**Calculated minimum direct gaps of crystals of space group Immm**

For this screening we calculated the minimum direct gaps of 12 crystals of space group Immm using LDA as implemented in GPAW 26.7.0, and the results are collected in the table. We took structures that had already been relaxed with PBEsol. One column, the mean atomic mass, is simply worked out from the formula rather than calculated.

```
crystal,mean atomic mass (u),minimum direct gap (eV)
Hf2SeN2,93,1.78
MgPb2Se2S,105,0.97
Si3SnO8,28,3.54
Hf2TeN2,103,0.68
Sc2AlN3,26,1.50
Hf2GeSnO8,56,1.72
Hf2SN2,83,1.94
Si3GeO8,24,3.74
HfTi3O8,38,2.10
Pb3SeS2,127,0.20
Ca2MgS3,33,3.09
Ca2MgSe3,57,2.35
```

Among these crystals, Si3GeO8 has the largest minimum direct gap, at 3.74 eV, while Pb3SeS2 has the smallest minimum direct gap, at 0.20 eV. Sorting the table by mean atomic mass shows that the minimum direct gap mostly goes the other way, so a higher mean atomic mass tends to go with a smaller minimum direct gap. An exception to this trend shows up with Ca2MgSe3 and Sc2AlN3. Although Ca2MgSe3 has the higher mean atomic mass of the two (57 u against 26 u), its minimum direct gap is larger, at 2.35 eV against 1.50 eV.